Mean nearest-neighbour distance and Poisson's ratio of crystals that contain platinum

10 crystals that contain platinum. Columns: mean nearest-neighbour distance and Poisson's ratio. Values calculated with PET-OMat-S, run in UPET.

| crystal | structure | mean nearest-neighbour distance (Å) | Poisson's ratio |
|---|---|---|---|
| Mn2Fe3Pt3 | Pmm2 | 2.485 | 0.32 |
| NiPtIr2Si4 | Pm | 2.391 | 0.30 |
| NiPtSiGe | Pmn2_1 | 2.388 | 0.34 |
| MnFeNi5Pt | Pmmm | 2.506 | 0.28 |
| MnNi6Pt | Fm-3m | 2.551 | 0.30 |
| Al4NiPtIr2 | Pm | 2.520 | 0.31 |
| NiPt3Si2Ge2 | Pm | 2.412 | 0.35 |
| Al4Ni3Pt | Cmmm | 2.526 | 0.34 |
| Hg2PdPt3Te6 | P-3m1 | 2.705 | 0.33 |
| InPt | CsCl type | 2.874 | 0.41 |

The largest mean nearest-neighbour distance belongs to InPt (2.874 Å) and the smallest to NiPtSiGe (2.388 Å). No clear relation between mean nearest-neighbour distance and Poisson's ratio in this table.

Caveat: some of these crystals exist only on paper, and calculations of this kind do not show which of them can be made.